The bulk modulus and shear modulus of crystals that contain gallium compared

Consider the 8 crystals that contain gallium in the table below, whose bulk modulus and shear modulus have been obtained from MACE-MPA-0+D3(BJ) calculations run in MACE 0.3.16.

| crystal | bulk modulus (GPa) | shear modulus (GPa) |
|---|---|---|
| AlGa3In2Sb6 (Cm) | 51.93 | 23.32 |
| Al2Ga6P7N (Pm) | 90.21 | 41.81 |
| Ga2In2Bi3As (R3m) | 48.57 | 14.65 |
| AlGaIn8Sb10 (Cm) | 46.81 | 18.55 |
| Sc2AlGaIn2N6 (Pm) | 213.82 | 114.42 |
| Al2GaSbAs2 (Imm2) | 72.59 | 31.30 |
| Al3Ga3SbAs3P2 (P31m) | 81.58 | 35.59 |
| YGaO3 (R32) | 166.24 | 62.44 |

The shear modulus is highest for Sc2AlGaIn2N6, at 114.42 GPa, and lowest for Ga2In2Bi3As, at 14.65 GPa. As a rule, though not without exceptions, a higher shear modulus goes together with a higher bulk modulus in this table. A case that runs against it is AlGaIn8Sb10, whose shear modulus of 18.55 GPa exceeds the 14.65 GPa of Ga2In2Bi3As, while its bulk modulus of 46.81 GPa is lower than the value for Ga2In2Bi3As, 48.57 GPa. For the 4 crystals that contain antimony, the shear modulus averages 27.19 GPa, whereas the remaining crystals have a mean of 58.33 GPa.